**Table of density and band gap for crystals of space group I-42d**

The table below lists the density and band gap of 7 crystals of space group I-42d, all calculated with PBE in the unnamed code.

| crystal | density (g/cm³) | band gap (eV) |
|---|---|---|
| SiO2 | 2.1 | 5.7 |
| SiS2 | 2.2 | 3.3 |
| GaN | 3.8 | 1.3 |
| Ga2PN | 4.9 | 1.1 |
| GaCuSe2 | 5.3 | 0.0 |
| PbO | 5.6 | 1.8 |
| GaInN2 | 6.4 | 0.3 |

On the whole, the band gap goes down as the density goes up: where the density is higher, the band gap tends to be smaller. PbO and Ga2PN go against this. Although PbO has the higher density of the two, 5.6 g/cm³ against 4.9 g/cm³, its band gap is larger, 1.8 eV against 1.1 eV. Among the crystals that contain gallium, 4 in all, the mean band gap is 0.7 eV, while the remaining crystals average 3.6 eV. The largest band gap belongs to SiO2 (5.7 eV). The smallest band gap belongs to GaCuSe2 (0.0 eV).